The Debye temperature, shear modulus and mean nearest-neighbour distance given here for 18 crystals of four elements are computed values. They come from MACE-MPA-0 calculations carried out with MACE 0.3.16. The column for mean atomic mass needs no calculation. The formula of each crystal determines it.

| crystal | elastic Debye temperature (K) | shear modulus (GPa) | mean atomic mass (u) | mean nearest-neighbour distance (Å) |
|---|---|---|---|---|
| ScTiFe2O6 (R3) | 475.5 | 44.6 | 30.05 | 1.98 |
| La2YScO6 (P2_1/c) | 461.4 | 66.5 | 50.77 | 2.20 |
| LaLuTa2O8 (C2) | 377.1 | 60.6 | 66.98 | 1.99 |
| LuScGe2O7 (C2) | 433.5 | 51.3 | 43.38 | 1.84 |
| Ca2CrMoO8 (I-4m2) | 369.2 | 24.4 | 29.67 | 1.84 |
| TaNbAl2O8 (Immm) | 638.0 | 106.2 | 37.98 | 1.96 |
| Ge4TeSeS2 (C2/m) | 286.1 | 30.8 | 70.15 | 2.73 |
| Si6GeSn2C7 (P3m1) | 515.0 | 59.3 | 35.16 | 1.98 |
| CaMgGe4O10 (P1) | 569.2 | 70.0 | 32.18 | 1.84 |
| La2InBiO6 (P-6m2) | 315.6 | 40.1 | 69.76 | 2.27 |
| Y2Sc2InN5 (P1) | 633.9 | 117.9 | 45.26 | 2.30 |
| Zr6AlSnC2 (Fm-3m) | 400.5 | 65.3 | 71.71 | 2.46 |
| CaLa2TiO6 (P2_1/c) | 466.5 | 62.8 | 46.18 | 2.10 |
| Ti2NbVN4 (C2/m) | 701.7 | 129.3 | 36.95 | 2.08 |
| Pd2PtRuGe4 (Pm) | 284.0 | 47.3 | 99.94 | 2.50 |
| HfTiSn2O8 (P-1) | 531.8 | 91.3 | 49.31 | 2.02 |
| Ca6SnPbO2 (Fm-3m) | 359.6 | 41.5 | 59.84 | 2.65 |
| LaYAu2O4 (P-3m1) | 241.0 | 27.8 | 85.72 | 2.12 |

The Debye temperature of Ti2NbVN4 is the highest in this set, at 701.7 K. At the other end, LaYAu2O4 has a Debye temperature of 241.0 K. The shear modulus generally increases with the Debye temperature. This holds for most, though not necessarily all, of the crystals. ScTiFe2O6 and LaLuTa2O8 run against this trend. ScTiFe2O6 has the higher Debye temperature (475.5 K against 377.1 K). Yet its shear modulus is lower, at 44.6 GPa against 60.6 GPa. Splitting the table helps here. The 4 crystals that contain titanium average 543.9 K in Debye temperature, and the rest average 420.3 K.